We consider 12 point defects in crystals that contain niobium. Their density of states near the Fermi level and change in volume per atom were calculated with VASP 6.6.1 at the r2SCAN level and are listed below.

```
crystal   crystal structure                      defect  DOS within 0.4 eV of the Fermi level (states/eV per atom)  change in volume (%)
NbMoN2                 Imm2                       25% S                                                       0.23                 13.75
NbAl2Ru               I-4m2                    12.5% Zr                                                       0.42                  1.09
NbWSi4                 C2/m                    12.5% Ga                                                       0.28                  1.69
TaNbC2                 R-3m                     6.25% N                                                       0.32                 −0.16
Ta2NbGe6               C222  Al-doped, cell of 36 atoms                                                       0.32                 −0.07
NbPbO3     cubic perovskite                      25% In                                                       0.28                 −0.40
Nb3V2CN4               Amm2                       25% B                                                       0.51                  4.24
Nb3Ir                 Pm-3n                      25% Pt                                                       0.78                  0.37
Nb2MoSi6               C222                      25% Ta                                                       0.28                 −0.14
TiNbC2                 R-3m                     7.14% B                                                       0.29                  0.68
TaNbS8                 P422                    6.25% Se                                                       0.22                  1.08
Ti2NbAl9               C2/m  Hg-doped, cell of 24 atoms                                                       0.39                  1.94
```

No clear connection between the density of states near the Fermi level and the change in volume per atom can be seen among these crystals. NbMoN2 with 25% S shows the largest change in volume per atom in the table (13.75 %), while the smallest belongs to NbPbO3 with 25% In (−0.40 %).